LDA (VWN) calculations in FLEUR supplied the minimum direct gap and effective electron mass of the 6 crystals of space group R3m in the following table. No relaxation was performed at this stage. The structures had already been relaxed with PBE+D3(BJ).

\begin{tabular}{lrr}
\hline
crystal & minimum direct gap (eV) & electron mass (mₑ) \\
\hline
WS2 & 1.9 & 0.51 \\
MoS2 & 1.8 & 0.60 \\
MoSe2 & 1.5 & 0.54 \\
Mg2PI & 1.0 & 0.17 \\
GaInS2 & 0.7 & 0.14 \\
InSbSe3 & 0.5 & 0.22 \\
\hline
\end{tabular}

The minimum direct gap ranges from 0.5 eV for InSbSe3 to 1.9 eV for WS2. Sorting the table by effective electron mass shows the minimum direct gap increasing for the most part. An exception is MoS2: its effective electron mass is larger than that of WS2 (0.60 mₑ against 0.51 mₑ), yet its minimum direct gap is smaller (1.8 eV against 1.9 eV).